# Table of density, mean nearest-neighbour distance and product of resistivity and mean free path for crystals of two elements

Below are 9 crystals of two elements. Their density, mean nearest-neighbour distance and product of resistivity and mean free path were computed at the PBEsol level with VASP. The mean atomic masses require no calculation. They are taken from the formulas.

| crystal | structure | density (g/cm³) | mean nearest-neighbour distance (Å) | mean atomic mass (u) | resistivity × mean free path (×10⁻¹⁶ Ω m²) |
|---|---|---|---|---|---|
| BeCo | CsCl type | 6.687 | 2.221 | 34 | 4.7 |
| AlCu3 | Fm-3m | 7.512 | 2.500 | 54 | 7.1 |
| Cu2Sn | P4/nmm | 8.813 | 2.558 | 82 | 8.3 |
| TiRh3 | Cu3Au type | 10.802 | 2.686 | 89 | 6.9 |
| W3Mo | P4/mmm | 17.195 | 2.728 | 162 | 7.7 |
| TiAg | P-3m1 | 7.756 | 2.802 | 78 | 15.3 |
| ZrTe | NiAs type | 7.835 | 2.899 | 109 | 34.5 |
| AgSn | P-3m1 | 8.782 | 2.901 | 113 | 7.7 |
| SnSb | rock salt | 7.073 | 3.045 | 120 | 8.9 |

For ZrTe the product of resistivity and mean free path is 34.5 ×10⁻¹⁶ Ω m², the largest value in the table. For BeCo it is 4.7 ×10⁻¹⁶ Ω m², the smallest value. Compare any two crystals in the table. In most cases, the one with the larger mean nearest-neighbour distance also has the larger product of resistivity and mean free path. AgSn and TiAg run against this tendency. Although AgSn has the larger mean nearest-neighbour distance (2.901 Å, compared with 2.802 Å for TiAg), its product of resistivity and mean free path of 7.7 ×10⁻¹⁶ Ω m² is smaller than the 15.3 ×10⁻¹⁶ Ω m² of TiAg. For ZrTe and AgSn, the mean nearest-neighbour distance is almost the same, at 2.899 Å and 2.901 Å. The product of resistivity and mean free path is clearly different. It is 34.5 ×10⁻¹⁶ Ω m² for ZrTe and 7.7 ×10⁻¹⁶ Ω m² for AgSn.